# Crystals that contain potassium: band gaps

This table holds band gaps for 7 crystals that contain potassium. The values come from PBE0 calculations in Quantum ESPRESSO 7.5. Crystal structures come from a prior relaxation with PBE. Mean atomic mass comes from the formula, not from the calculations.

```
crystal                   band gap (eV)  mean atomic mass (u)
K2AuP (Cmcm)                      2.183                    77
KNbO3 (cubic perovskite)          3.480                    36
KYS2 (R-3m)                       4.025                    48
KLuS2 (R-3m)                      4.126                    70
RbKCl2 (P4/mmm)                   6.846                    49
KNaCl2 (P-3m1)                    6.997                    33
KF (rock salt)                    8.753                    29
```

Band gap and mean atomic mass mostly move in opposite directions here. One exception: KLuS2 has a larger band gap than KNbO3 (4.126 eV against 3.480 eV), while its mean atomic mass is higher (70 u against 36 u). The band gap is largest for KF (8.753 eV) and smallest for K2AuP (2.183 eV).